For 14 films that contain magnesium, the minimum direct gap and electron affinity were computed at the PBE level with CP2K. The table gives the results. All crystals entered the calculations in structures previously relaxed with r2SCAN.

| crystal | crystal structure | film | minimum direct gap (eV) | electron affinity (eV) |
|---|---|---|---|---|
| MgSe(110) | zinc blende | 4.2 Å | 3.20 | 3.48 |
| MgZnSe2(11-20) | P3m1 | 10.4 Å | 2.29 | 3.60 |
| MgSiN2(11-20) | R-3m | 4.2 Å | 0.44 | 3.63 |
| LiMgAs(110) | half-Heusler | 11.0 Å | 1.42 | 3.30 |
| MgCdHg3S5(100) | Imm2 | 4.1 Å | 1.61 | 4.14 |
| MgTiO3(001) | C2/m | 6.4 Å | 3.08 | 3.82 |
| CaMg2Sb2(10-11) | P-3m1 | 10.6 Å | 1.11 | 3.85 |
| MgCd2S3(010) | Imm2 | 12.2 Å | 2.04 | 4.29 |
| MgTi2O5(001) | Cmcm | 5.0 Å | 3.05 | 3.30 |
| KMgBi(100) | P4/nmm | 9.7 Å | 0.51 | 2.89 |
| MgC2(001) | I4/mmm | 8.4 Å | 2.84 | 4.25 |
| Sr2MgWO6(100) | I4/m | 11.1 Å | 1.91 | 3.54 |
| Mg4Zn3O7(100) | C2/m | 9.5 Å | 2.45 | 2.73 |
| MgCdS2(11-20) | R-3m | 7.6 Å | 0.87 | 4.41 |

The minimum direct gap and the electron affinity show no clear relation in this table. The mean electron affinity is 4.28 eV for the 3 crystals that contain cadmium and 3.49 eV for the remaining ones. The electron affinity is largest for MgCdS2(11-20) at 4.41 eV and smallest for Mg4Zn3O7(100) at 2.73 eV.